### Table of band gap and electron affinity for films with (001) faces that contain oxygen

This table collects calculated band gap and electron affinity for 11 films with (001) faces that contain oxygen. All values come from PBE calculations carried out in CP2K 2026.2. The calculations start from structures relaxed beforehand with r2SCAN.

```json
[
  {"crystal": "Al2Si2O7(001)", "crystal structure": "C2/c", "film": "8.8 Å", "band gap (eV)": 4.7, "electron affinity (eV)": 1.930},
  {"crystal": "SrHfO3(001)", "crystal structure": "Pnma", "film": "11.5 Å", "band gap (eV)": 3.7, "electron affinity (eV)": 1.976},
  {"crystal": "HfO2(001)", "crystal structure": "Pnma", "film": "6.5 Å", "band gap (eV)": 4.0, "electron affinity (eV)": 3.033},
  {"crystal": "MgTiO3(001)", "crystal structure": "C2/m", "film": "12.7 Å", "band gap (eV)": 2.9, "electron affinity (eV)": 3.745},
  {"crystal": "Mg4Zn3O7(001)", "crystal structure": "C2/m", "film": "13.4 Å", "band gap (eV)": 1.8, "electron affinity (eV)": 3.752},
  {"crystal": "Ag4WO4(001)", "crystal structure": "I4/mmm", "film": "9.7 Å", "band gap (eV)": 1.5, "electron affinity (eV)": 3.830},
  {"crystal": "MgTi2O5(001)", "crystal structure": "Cmcm", "film": "15.0 Å", "band gap (eV)": 2.2, "electron affinity (eV)": 3.953},
  {"crystal": "Ag2CO3(001)", "crystal structure": "P2_1/m", "film": "9.8 Å", "band gap (eV)": 1.1, "electron affinity (eV)": 5.133},
  {"crystal": "GeO2(001)", "crystal structure": "P4_12_12", "film": "10.8 Å", "band gap (eV)": 2.2, "electron affinity (eV)": 5.819},
  {"crystal": "GeSnO4(001)", "crystal structure": "I4_1/a", "film": "5.4 Å", "band gap (eV)": 1.5, "electron affinity (eV)": 6.183},
  {"crystal": "SnO2(001)", "crystal structure": "Pbcn", "film": "10.5 Å", "band gap (eV)": 0.5, "electron affinity (eV)": 6.558}
]
```

- As a rule, though not without exceptions, the crystals whose band gap is larger have the smaller electron affinity.
- The tendency does not hold for GeO2(001) and Ag4WO4(001). With a band gap of 2.2 eV, GeO2(001) exceeds Ag4WO4(001) (1.5 eV), while its electron affinity of 5.819 eV is larger than the 3.830 eV of Ag4WO4(001).
- In this table the largest band gap belongs to Al2Si2O7(001) (4.7 eV) and the smallest to SnO2(001) (0.5 eV).